Calculated values of minimum direct gaps for 11 crystals of two elements are collected in the table. The calculations used LDA in VASP 6.6.1. The crystal structures were relaxed beforehand with another method, PBEsol. Mean atomic masses are taken from the formula and are not results of the calculations.

```
crystal,structure,mean atomic mass (u),minimum direct gap (eV)
HgTe,P3_221,164.09,0.515
SiGe,C2/m,50.36,0.700
HfSe2,P2_1/c,112.14,0.766
SnO2,Pa-3,50.24,1.006
ZrS2,Pca2_1,51.78,1.081
InS,Pnnm,73.44,1.417
ZnS,P6_3mc,48.72,2.035
Al2O3,P3_121,20.39,3.523
CaBr2,Pnnm,66.63,4.356
MgO,rock salt,20.15,4.647
SiO2,P4_12_12,20.03,5.382
```

At the top of the range, SiO2 reaches a minimum direct gap of 5.382 eV. At the bottom stands HgTe with 0.515 eV. A tendency is clear: where the minimum direct gap is larger, the mean atomic mass is mostly lower. Compare InS with SiGe: InS has the larger minimum direct gap, 1.417 eV against 0.700 eV, and still its mean atomic mass (73.44 u) is higher than that of SiGe (50.36 u). Comparing CaBr2 with SnO2 gives a further exception: the minimum direct gap is larger for CaBr2 (4.356 eV) than for SnO2 (1.006 eV), but the mean atomic mass is higher for CaBr2 (66.63 u) than for SnO2 (50.24 u). For the 4 crystals that contain oxygen, the mean minimum direct gap comes to 3.639 eV. The other crystals give a mean of 1.553 eV.